## Calculated band gaps of crystals that contain oxygen

For 15 crystals that contain oxygen we have calculated the band gaps with B3LYP, using VASP 6.6.1, and the results are collected in the following table. The crystal structures had been relaxed beforehand with another method, PBEsol. The mean atomic mass in the table is not a result of the calculations. It follows directly from the formula.

```json
[
  {"crystal": "LiO", "structure": "P6_3/mmc", "mean atomic mass (u)": 11.5, "band gap (eV)": 4.707},
  {"crystal": "SiO2", "structure": "P3_221", "mean atomic mass (u)": 20.0, "band gap (eV)": 7.871},
  {"crystal": "CaMoO4", "structure": "I4_1/a", "mean atomic mass (u)": 33.3, "band gap (eV)": 5.120},
  {"crystal": "SiGeP2O", "structure": "Cc", "mean atomic mass (u)": 35.7, "band gap (eV)": 2.385},
  {"crystal": "SrTiO3", "structure": "P4/mbm", "mean atomic mass (u)": 36.7, "band gap (eV)": 3.627},
  {"crystal": "Sr3ZrTi2O9", "structure": "P-3m1", "mean atomic mass (u)": 39.6, "band gap (eV)": 4.044},
  {"crystal": "Ca2WMoO8", "structure": "I-4", "mean atomic mass (u)": 40.7, "band gap (eV)": 5.334},
  {"crystal": "MgZn4CdO6", "structure": "P3m1", "mean atomic mass (u)": 41.2, "band gap (eV)": 2.121},
  {"crystal": "BaSrTi2O6", "structure": "P4/mmm", "mean atomic mass (u)": 41.7, "band gap (eV)": 3.569},
  {"crystal": "SrSc2HfO6", "structure": "Imm2", "mean atomic mass (u)": 45.2, "band gap (eV)": 5.876},
  {"crystal": "ZrHfO4", "structure": "P2_1/c", "mean atomic mass (u)": 55.6, "band gap (eV)": 5.698},
  {"crystal": "TaO2F", "structure": "P4/mmm", "mean atomic mass (u)": 58.0, "band gap (eV)": 3.263},
  {"crystal": "HfSnO4", "structure": "Pmmm", "mean atomic mass (u)": 60.2, "band gap (eV)": 4.076},
  {"crystal": "Hf2SnO6", "structure": "P-3m1", "mean atomic mass (u)": 63.5, "band gap (eV)": 4.412},
  {"crystal": "HfTiPb2O6", "structure": "Amm2", "mean atomic mass (u)": 73.7, "band gap (eV)": 3.891}
]
```

The band gap spans a range from 2.121 eV for MgZn4CdO6 up to 7.871 eV for SiO2. Between the band gap and the mean atomic mass no clear relation can be seen in this table.